# Maximum atomic spin moment and gap between filled and empty levels across point defects in crystals that contain oxygen

The table below gives maximum atomic spin moment and gap between filled and empty levels for 8 point defects in crystals that contain oxygen, all calculated with LDA using CP2K. Before these calculations, the structures had been relaxed with PBE+D3(BJ).

| crystal | crystal structure | defect | max. spin moment of an atom (μB) | gap between filled and empty levels (eV) |
|---|---|---|---|---|
| V2O5 | Pmmn | 10% N | 0.819 | 0.000 |
| AlInO3 | R3m | 16.7% N | 0.892 | 0.000 |
| CdH2O2 | P-3m1 | 25% Ag | 0.420 | 0.000 |
| NiO2 | P-3m1 | Ni vacancy, −0.5% biaxial strain in the (0001) plane, cell of 26 atoms | 0.595 | 0.038 |
| HgO | Pnma | N-doped, cell of 32 atoms | 0.798 | 0.429 |
| NaBH8O7 | P-1 | H vacancy (site 2 of 8), cell of 33 atoms | 0.573 | 0.522 |
| Ge2CO2 | I-4m2 | N-doped, −0.5% biaxial strain in the (001) plane, cell of 25 atoms | 0.867 | 0.781 |
| CrO3 | Ama2 | N-doped, cell of 32 atoms | 0.754 | 0.881 |

Maximum atomic spin moment does not follow gap between filled and empty levels in any obvious way in these data.